Using VASP with r2SCAN, I obtained volume per atom and density for 12 crystals of three elements. These are listed in the table. The mean atomic mass is not a result of the calculations. It follows directly from the formula.

```
crystal                volume per atom (Å³)  mean atomic mass (u)  density (g/cm³)
PtW2Ge5 (P4/mmm)                     15.938                 115.7             12.1
MgCd2Te3 (P3m1)                      34.729                 105.3              5.0
Hf2NbN3 (Cmcm)                       11.267                  82.0             12.1
ScRhSe (half-Heusler)                18.529                  75.6              6.8
MgHgS2 (I-42d)                       24.232                  72.3              5.0
Ni6SbSe2 (I4mm)                      13.910                  70.2              8.4
Sr3SiO (Imma)                        25.700                  61.4              4.0
CoIrSi4 (P4/mmm)                     13.790                  60.6              7.3
KAgF2 (P-3m1)                        16.608                  46.2              4.6
YSc4N5 (C2/m)                        12.126                  33.9              4.6
VSiO4 (I4_1md)                        8.761                  23.8              4.5
ScAl2N3 (P3m1)                       11.740                  23.5              3.3
```

Sorting by mean atomic mass shows a tendency: the crystals with a higher mean atomic mass mostly have a higher density. An exception is MgCd2Te3: its mean atomic mass (105.3 u) is higher than that of Ni6SbSe2 (70.2 u), yet its density (5.0 g/cm³) is lower than that of Ni6SbSe2 (8.4 g/cm³). MgCd2Te3 has the heavier atoms but is less dense than Ni6SbSe2. The reason is the volume: each atom of MgCd2Te3 takes up 34.729 Å³, against 13.910 Å³ in Ni6SbSe2, and density is mean atomic mass divided by volume per atom.